Computed lattice parameter a, net spin moment per atom, density and density of states near the Fermi level across crystals of space group P-6m2 that contain selenium

Table of lattice parameter a, net spin moment per atom, density and density of states near the Fermi level, calculated with PBE+D3(BJ) in GPAW, covering 6 crystals of space group P-6m2 that contain selenium.

| crystal | a (Å) | net moment per atom (μB) | density (g/cm³) | DOS within 0.2 eV of the Fermi level (states/eV per atom) |
|---|---|---|---|---|
| VReSe4 | 3.295 | 0.145 | 8.06 | 0.77 |
| VBiSe4 | 3.515 | 0.166 | 6.91 | 0.52 |
| VMoSe4 | 3.285 | 0.146 | 6.57 | 0.25 |
| VSbSe4 | 3.462 | 0.153 | 6.08 | 0.41 |
| VAsSe4 | 3.355 | 0.161 | 5.85 | 0.34 |
| VPSe4 | 3.288 | 0.155 | 5.52 | 0.33 |

Range of lattice parameter a: from 3.285 Å for VMoSe4 up to 3.515 Å for VBiSe4. Where the density of states near the Fermi level is higher, the lattice parameter a tends to be larger as well. The trend fails for VReSe4 and VSbSe4. Although the density of states near the Fermi level of VReSe4 is higher (0.77 states/eV per atom, against 0.41 states/eV per atom), its lattice parameter a is smaller, at 3.295 Å against 3.462 Å.